Films that contain cobalt, calculated work function and maximum atomic spin moment

SIESTA calculations with PBEsol provided the work function and maximum atomic spin moment of the 9 films that contain cobalt in the table. These calculations used structures relaxed in advance with PBE.

```
crystal         crystal structure                     film  work function (eV)  max. spin moment of an atom (μB)
Fe2CoCu(110)                 Pmmm                    6.2 Å                4.81                               2.8
Fe3Co2Ni(110)              P4/mmm                    4.1 Å                4.66                               2.9
AlFeCo2(110)               P4/mmm                    6.1 Å                4.66                               2.9
CoNi3B2(110)                 Fmm2                    5.4 Å                4.64                               1.0
Fe2Co(001)                      –  12 Å, Fe at the surface                4.59                               2.8
CoNiCu(010)                  Imm2                    9.0 Å                4.51                               1.9
CoNiRu(11-20)                P3m1                    5.2 Å                4.29                               1.8
AlCoAg(11-20)                P3m1                    5.6 Å                4.03                               1.6
BaCoNiAs2(100)              I-4m2                    6.1 Å                3.17                               0.0
```

Where the work function is larger, the maximum atomic spin moment is mostly larger too. Although CoNi3B2(110) has a larger work function than CoNiCu(010) (4.64 eV and 4.51 eV), its maximum atomic spin moment of 1.0 μB is smaller than the 1.9 μB of CoNiCu(010).